The following table gives the mean nearest-neighbour distance and formation energy of 10 crystals of space group C2/m. The values are results of PET-OMAD-S calculations carried out in UPET 0.3.1. The mean atomic mass is fixed by the composition and is not an outcome of the calculations.

```
crystal    mean atomic mass (u)  mean nearest-neighbour distance (Å)  formation energy (eV/atom)
Ca2MgC3N6                    19                                1.514                     -0.8596
BiSbTe4                     140                                3.086                     -0.0763
NbAsP                        66                                2.490                     -0.6743
ZnCuS2                       48                                2.309                     -0.3268
Pb4Te2SeS                   149                                3.049                     -0.4457
Ta3Nb4N7                     72                                2.163                     -1.1611
TiTa2Al9                     54                                2.696                     -0.3477
CaAs3                        66                                2.590                     -0.5823
YAlGaN3                      38                                2.074                     -1.0027
Li2Au5                      143                                2.720                     -0.2628
```

Of the crystals in the table, BiSbTe4 has the highest formation energy, at -0.0763 eV/atom, and Ta3Nb4N7 the lowest, at -1.1611 eV/atom. The mean nearest-neighbour distance and the formation energy broadly go together: crystals whose mean nearest-neighbour distance is larger mostly have a higher formation energy. A departure from this is found for Pb4Te2SeS and ZnCuS2. Although the mean nearest-neighbour distance of Pb4Te2SeS is larger (3.049 Å versus 2.309 Å), its formation energy is lower (-0.4457 eV/atom versus -0.3268 eV/atom). For the 3 crystals that contain nitrogen, the mean formation energy comes to -1.0078 eV/atom. The remaining crystals average -0.3880 eV/atom.